Electron affinity and band gap of films with (11-20) faces

Using GPAW with PBE, we obtained the electron affinity and band gap of 9 films with (11-20) faces, listed in the table below.

```
crystal,crystal structure,film,electron affinity (eV),band gap (eV)
K2PdC2(11-20),P-3m1,7.8 Å,2.1,0.9
KYF4(11-20),–,"8 Å, K at the surface",1.2,6.4
LiHF2(11-20),R-3m,7.6 Å,0.9,7.3
InCuTe2(11-20),P3m1,8.8 Å,4.1,0.2
SiGe(11-20),R3m,"6.0 Å, H-capped",3.3,1.5
Al2BiAs(11-20),P3m1,6.4 Å,4.4,0.3
AlN(11-20),wurtzite,4.7 Å,3.3,2.0
Mg4SiGe(11-20),R-3m,9.0 Å,3.4,0.4
CaGaGeH(11-20),P3m1,8.3 Å,3.5,0.6
```

No crystal in the table exceeds the electron affinity of Al2BiAs(11-20), and none falls below that of LiHF2(11-20). The electron affinity and the band gap tend to move in opposite directions. Where the electron affinity is larger, the band gap is mostly smaller. An exception appears between AlN(11-20) (electron affinity 3.3 eV, band gap 2.0 eV) and K2PdC2(11-20) (electron affinity 2.1 eV, band gap 0.9 eV). The electron affinity is larger for AlN(11-20), but its band gap is larger.